Listed: mean nearest-neighbour distance, electron affinity, ionisation energy and surface energy of 13 films with (001) faces. All values were calculated with LDA in CP2K.

```
crystal        crystal structure    film  mean nearest-neighbour distance (Å)  electron affinity (eV)  ionisation energy (eV)  surface energy (J/m²)
KCl(001)               rock salt  12.4 Å                               3.0343                    1.40                    6.42                   0.20
PbS(001)               rock salt  14.6 Å                               2.7757                    3.87                    4.37                   0.36
LaAs2(001)                P2_1/c  15.2 Å                               2.6576                    3.55                    3.58                   1.15
CdCl2(001)                  Pnnm   3.9 Å                               2.4948                    4.67                    8.00                   0.25
ScInN2(001)             I4_1/amd   6.8 Å                               2.1830                    4.01                    4.16                   1.24
Sc2InN3(001)                Immm   9.6 Å                               2.1244                    3.46                    4.12                   2.95
Ti2C(001)                  Fd-3m   4.3 Å                               2.0608                    3.92                    3.95                   2.29
SnO2(001)                   Pbcn   7.9 Å                               1.9937                    6.95                    7.64                   1.84
AlN(001)               rock salt   8.1 Å                               1.9914                    1.26                    5.01                   1.67
MgF2(001)                 rutile   7.7 Å                               1.9141                    2.08                    7.89                   1.37
TiO2(001)               I4_1/amd   4.9 Å                               1.9005                    4.61                    6.34                   1.43
AlGaInN3(001)               P2_1   9.8 Å                               1.8858                    4.69                    6.38                   2.19
SiGeO4(001)               P2_1/c   9.3 Å                               1.7196                    4.90                    7.46                   2.20
```

The mean nearest-neighbour distance of KCl(001), 3.0343 Å, is the largest mean nearest-neighbour distance in the table. At the other end stands SiGeO4(001) with 1.7196 Å. Crystals with a larger mean nearest-neighbour distance mostly have a lower surface energy. Sc2InN3(001) and TiO2(001) run against this. Sc2InN3(001) has the larger mean nearest-neighbour distance (2.1244 Å against 1.9005 Å), but its surface energy, 2.95 J/m², is higher than the 1.43 J/m² of TiO2(001).